# Table of density of states near the Fermi level, formation energy, density and mean nearest-neighbour distance for crystals of space group P-6m2 that contain phosphorus

Calculations with rev-vdW-DF2 in VASP 6.6.1 gave the density of states near the Fermi level, formation energy, density and mean nearest-neighbour distance shown below for 7 crystals of space group P-6m2 that contain phosphorus.

| crystal | DOS within 0.2 eV of the Fermi level (states/eV per atom) | formation energy (eV/atom) | density (g/cm³) | mean nearest-neighbour distance (Å) |
|---|---|---|---|---|
| TaWP2I2 | 0.827 | 0.159 | 8.85 | 2.6669 |
| WPBr | 0.892 | 0.095 | 8.87 | 2.5588 |
| InB3P2N2 | 0.069 | 0.544 | 3.28 | 1.8630 |
| WMoP2Br2 | 0.993 | -0.050 | 7.45 | 2.5514 |
| RuPI | 1.176 | 0.158 | 6.77 | 2.5629 |
| Nb2P3 | 0.603 | -0.743 | 5.53 | 2.3716 |
| Mo2P3 | 0.236 | -0.575 | 6.08 | 2.3292 |

Crystals with a larger mean nearest-neighbour distance mostly have a higher density as well. The tendency does not hold for TaWP2I2 and WPBr. Although TaWP2I2 has the larger mean nearest-neighbour distance, 2.6669 Å against 2.5588 Å, its density of 8.85 g/cm³ is lower than the 8.87 g/cm³ of WPBr.

The density ranges from 3.28 g/cm³ for InB3P2N2 to 8.87 g/cm³ for WPBr. The 3 crystals that contain tungsten have a mean density of 8.39 g/cm³. The others average 5.42 g/cm³.